**Results for volume per atom, formation energy and density of crystals of space group P-3m1**

The volume per atom, formation energy and density of 8 crystals of space group P-3m1 were calculated with PET-OMat-S by means of UPET. The values are reported in the table below. The mean atomic mass given in the table is not a result of the calculations but follows directly from the formula.

| crystal | volume per atom (Å³) | formation energy (eV/atom) | density (g/cm³) | mean atomic mass (u) |
|---|---|---|---|---|
| Fe2N3 | 8.0 | 0.249 | 6.4 | 30.74 |
| Ti2MoN3 | 9.7 | -1.253 | 6.6 | 38.95 |
| NiRu2Si6 | 14.7 | -0.325 | 5.4 | 47.70 |
| Ti4In2CN | 14.9 | -0.909 | 6.2 | 55.89 |
| Hf2NbN3 | 11.5 | -1.540 | 11.9 | 81.98 |
| Cr2W4CN | 12.8 | 0.238 | 14.1 | 108.17 |
| CuPtSn2 | 20.1 | -0.324 | 10.2 | 124.01 |
| VMnBi2 | 23.2 | 0.292 | 9.4 | 130.96 |

Of all entries, the volume per atom of VMnBi2 is the largest, with 23.2 Å³. The volume per atom of Fe2N3 is the smallest, with 8.0 Å³. The volume per atom tends to be larger where the mean atomic mass is higher.

An exception is provided by Hf2NbN3 and NiRu2Si6. The mean atomic mass is higher for Hf2NbN3, at 81.98 u compared with 47.70 u, yet the volume per atom of Hf2NbN3 is smaller, at 11.5 Å³ compared with 14.7 Å³. A mean volume per atom of 11.4 Å³ is obtained for the 5 crystals that contain nitrogen, as compared with 19.3 Å³ for the others.